The following table gives calculated values for the formation energy, volume per atom and density of 11 crystals that contain cobalt. The calculations were carried out in GPAW 26.7.0 with revPBE. The mean atomic mass given in the table is not a result of the calculations. It follows directly from the chemical formula.

| crystal | mean atomic mass (u) | formation energy (eV/atom) | volume per atom (Å³) | density (g/cm³) |
|---|---|---|---|---|
| CoNi2Si6 (I4/mmm) | 38.31 | −0.38 | 13.355 | 4.8 |
| Co2PtSi6 (I4/mmm) | 53.50 | −0.42 | 14.157 | 6.3 |
| MgFeCo2 (Heusler) | 49.50 | 0.07 | 12.648 | 6.5 |
| CoSi (P2_13) | 43.51 | −0.55 | 11.094 | 6.5 |
| CoSi (CsCl type) | 43.51 | −0.35 | 11.052 | 6.5 |
| AlFeCo2 (Heusler) | 50.17 | −0.35 | 11.854 | 7.0 |
| CoPt2Si6 (I4/mmm) | 68.62 | −0.41 | 15.331 | 7.4 |
| CoAuSe2 (R3m) | 103.46 | 0.08 | 22.232 | 7.7 |
| CdFeCo2 (Heusler) | 71.53 | 0.24 | 13.558 | 8.8 |
| InFeCo2 (Heusler) | 72.13 | 0.06 | 13.630 | 8.8 |
| CoNi2Sn (F-43m) | 73.76 | 0.01 | 13.354 | 9.2 |

The table suggests a connection between mean atomic mass and volume per atom. Crystals with a higher mean atomic mass usually show a larger volume per atom as well. Not every crystal fits this picture. For CoNi2Sn the mean atomic mass is 73.76 u, which is higher than the 53.50 u of Co2PtSi6, but for Co2PtSi6 the volume per atom is 14.157 Å³, and that of CoNi2Sn, 13.354 Å³, is smaller. Among these crystals, the volume per atom is largest for CoAuSe2 and smallest for CoSi (CsCl type), with values of 22.232 Å³ and 11.052 Å³ respectively.